Using DSH in VASP, we calculated the minimum direct gaps of 6 crystals of space group I4/mmm, and the results are collected in the table below. The structures used here come from an earlier relaxation with HSE06, a different method from the one used for the values. Unlike the other columns, the mean atomic mass was not calculated but simply read off the chemical formula.

```
crystal  minimum direct gap (eV)  mean atomic mass (u)
ZrPb2O4                    3.145                    81
Ba2SnO4                    5.977                    65
Ba2ZrO4                    6.079                    61
Sr2TiO4                    5.000                    41
Ca2ZrO4                    6.321                    34
Ca2SiO4                    8.604                    25
```

Ca2SiO4 has the largest minimum direct gap in the table, 8.604 eV, and ZrPb2O4 the smallest minimum direct gap, 3.145 eV. A larger minimum direct gap tends to go with a lower mean atomic mass in this table. One pair that breaks the pattern is Ba2SnO4 and Sr2TiO4. Although Ba2SnO4 has a larger minimum direct gap (5.977 eV, compared with 5.000 eV for Sr2TiO4), its mean atomic mass is higher (65 u, compared with 41 u).